## Calculated density of states near the Fermi level, band gap, Debye temperature and longitudinal speed of sound of crystals of space group P6_3/mmc

Calculations were carried out with GPAW 26.7.0 at the PBE level for 6 crystals of space group P6_3/mmc. The density of states near the Fermi level, band gap, Debye temperature and longitudinal speed of sound obtained are listed below.

| crystal | DOS within 0.2 eV of the Fermi level (states/eV per atom) | band gap (eV) | elastic Debye temperature (K) | longitudinal speed of sound (km/s) |
|---|---|---|---|---|
| Nb2BP | 0.3 | 0.000 | 622.88 | 7.7 |
| TiAs | 0.5 | 0.000 | 447.80 | 6.1 |
| Ge | 0.5 | 0.000 | 330.88 | 4.8 |
| NaCuAs | 0.7 | 0.000 | 255.48 | 4.0 |
| Ca | 1.3 | 0.000 | 218.75 | 4.3 |
| Ag | 0.3 | 0.000 | 213.03 | 3.6 |

The extremes of the Debye temperature are given by Nb2BP with 622.88 K at the upper end and by Ag with 213.03 K at the lower end. The longitudinal speed of sound and the Debye temperature are found to rise together in most cases. A departure from this tendency is seen for Ca and NaCuAs. Although the longitudinal speed of sound of Ca (4.3 km/s) is higher than that of NaCuAs (4.0 km/s), its Debye temperature is lower, at 218.75 K against 255.48 K. With PBE, band gaps are generally obtained smaller than the measured values.